Computed Poisson's ratio, volume per atom and transverse speed of sound of crystals that contain oxygen

Listed are 7 crystals that contain oxygen with their Poisson's ratio, volume per atom and transverse speed of sound, all calculated with MACE-MPA-0 as implemented in MACE.

\begin{tabular}{lrrr}
\hline
crystal & Poisson's ratio & volume per atom (Å³) & transverse speed of sound (km/s) \\
\hline
GaTlSeO (Pmm2) & 0.41 & 23.24 & 1.17 \\
Mg3ZnGe2O8 (R-3m) & 0.27 & 10.61 & 4.29 \\
Nb3SnPb2O9 (P4/mmm) & 0.38 & 13.94 & 2.51 \\
Zr4TeS3O4 (R3) & 0.35 & 16.26 & 2.70 \\
Be2Al3GaO8 (Pm) & 0.32 & 10.88 & 4.42 \\
Pd4Se3O (I-42m) & 0.41 & 19.06 & 1.39 \\
LaTa2AlO8 (C2) & 0.26 & 13.55 & 2.82 \\
\hline
\end{tabular}

Crystals with a higher transverse speed of sound mostly have a lower Poisson's ratio, though not without exception. The tendency does not hold for Be2Al3GaO8 and LaTa2AlO8. With a higher transverse speed of sound (4.42 km/s against 2.82 km/s), Be2Al3GaO8 still has a higher Poisson's ratio (0.32 against 0.26).